Set: 10 crystals that contain tantalum. Quantities: densities. Source: PBE calculations in CP2K. Mean atomic mass comes from the formula, not from the calculations.

```
crystal               density (g/cm³)  mean atomic mass (u)
LaScTaNbO8 (I-4)                 6.33                 48.81
Ti2TaVSi4Ge4 (C222)              6.78                 60.87
TaVMoP3 (P-6)                    7.97                 70.13
TaNb3AsP3 (Cm)                   7.93                 78.44
Ta2NbN3 (R32)                   12.62                 82.80
Na2SrTa2Te7 (I4/mmm)             5.40                115.72
TaNbRu2 (P4/mmm)                12.23                119.00
TaNb3Bi2As2 (Cm)                10.33                128.43
Ta3Si (Pm-3n)                   14.17                142.73
Ta2VW3 (Cmmm)                   16.48                160.73
```

In most cases, where the density is higher, the mean atomic mass is higher. The trend fails for TaVMoP3 against Na2SrTa2Te7. Density: 7.97 g/cm³ and 5.40 g/cm³. Mean atomic mass: 70.13 u and 115.72 u. The mean atomic mass of TaVMoP3 is lower despite the higher density.

The volume per atom is 35.6 Å³ for Na2SrTa2Te7 and 14.6 Å³ for TaVMoP3. The extra room outweighs the heavier atoms. That is why Na2SrTa2Te7 is the less dense crystal. Ta2NbN3 and TaNb3Bi2As2 are another exception. Ta2NbN3 has the higher density, 12.62 g/cm³ against 10.33 g/cm³. Yet its mean atomic mass is lower, 82.80 u against 128.43 u. Why TaNb3Bi2As2 is less dense than Ta2NbN3: its atoms take up more room. The volumes per atom are 20.6 Å³ and 10.9 Å³. This is enough to offset the heavier atoms of TaNb3Bi2As2.